### Computed effective hole mass and mean nearest-neighbour distance across single layers

We report the effective hole mass and mean nearest-neighbour distance of 8 single layers, calculated at the PBE level with Quantum ESPRESSO.

\begin{tabular}{lrr}
\hline
crystal & hole mass (mₑ) & mean nearest-neighbour distance (Å) \\
\hline
Bi2Te2S & 0.4 & 3.0397 \\
Bi2Te2Se & 0.7 & 3.0792 \\
MoTeS & 3.8 & 2.5353 \\
LaYGeI2 & 0.5 & 3.0888 \\
Zr2Se3S & 0.2 & 2.6288 \\
B2PN & 0.3 & 1.5630 \\
Pb4S3O & 0.4 & 2.6153 \\
WMoO6 & 1.2 & 1.7845 \\
\hline
\end{tabular}

At the two ends of the mean nearest-neighbour distance range sit LaYGeI2, with 3.0888 Å, and B2PN, with 1.5630 Å. In this table, the effective hole mass and the mean nearest-neighbour distance show no clear relation.